Below are 6 crystals of space group Pmm2 that contain phosphorus with their band gap, lattice parameter a and bulk modulus, all computed with LDA using VASP.

| crystal | band gap (eV) | a (Å) | bulk modulus (GPa) |
|---|---|---|---|
| In6Sb2As3P | 0.00 | 4.3578 | 56 |
| AlTlAsP | 0.15 | 4.0759 | 68 |
| Al6Sb2As3P | 0.76 | 4.0892 | 70 |
| AlGa3SbP3 | 0.65 | 3.9399 | 79 |
| Al4AsP3 | 1.19 | 3.8847 | 86 |
| Al2Ga2PN3 | 0.00 | 3.3071 | 163 |

In6Sb2As3P has the largest lattice parameter a in the table (4.3578 Å), and Al2Ga2PN3 has the smallest lattice parameter a (3.3071 Å). On the whole, the lattice parameter a is smaller for crystals whose bulk modulus is higher. The tendency fails for Al6Sb2As3P compared with AlTlAsP. Its bulk modulus is higher (70 GPa against 68 GPa), but its lattice parameter a is larger (4.0892 Å against 4.0759 Å). If the table is split, the 3 crystals that contain antimony come to a mean lattice parameter a of 4.1290 Å, the rest to 3.7559 Å.

These results say nothing about whether every crystal listed can be made. Some have only been proposed on paper.